Crystals of space group Pmma that contain oxygen: shear modulus, lattice parameter a and longitudinal speed of sound

Using MACE 0.3.16 with MACE-MPA-0, we calculated the shear modulus, lattice parameter a and longitudinal speed of sound of 11 crystals of space group Pmma that contain oxygen. Here are the numbers.

| crystal | shear modulus (GPa) | a (Å) | longitudinal speed of sound (km/s) |
|---|---|---|---|
| SrCaGe2O6 | 116.45 | 5.407 | 7.6 |
| LaGeNO2 | 105.91 | 5.551 | 6.5 |
| MgZnSnO4 | 54.45 | 6.056 | 6.2 |
| ZnCdGeO4 | 53.15 | 6.153 | 5.9 |
| ZnCdSnO4 | 45.71 | 6.270 | 5.4 |
| ZnGeSnO4 | 44.08 | 6.291 | 5.8 |
| BaCuO2 | 31.45 | 5.897 | 4.6 |
| Ca2SO | 31.18 | 6.483 | 6.0 |
| AlHgNO | 30.64 | 6.276 | 4.4 |
| NbAlO4 | 25.73 | 7.341 | 4.7 |
| CaPbO2 | 23.92 | 4.897 | 3.4 |

The shear modulus and the longitudinal speed of sound mostly move together here. A crystal with a higher shear modulus usually also has a higher longitudinal speed of sound. For ZnCdSnO4 against Ca2SO it works the other way: the higher shear modulus belongs to ZnCdSnO4 (45.71 GPa against 31.18 GPa), but the longitudinal speed of sound of ZnCdSnO4 is lower (5.4 km/s against 6.0 km/s). One limit to keep in mind: calculations of this kind do not show whether a crystal can be made, and some of these exist only on paper.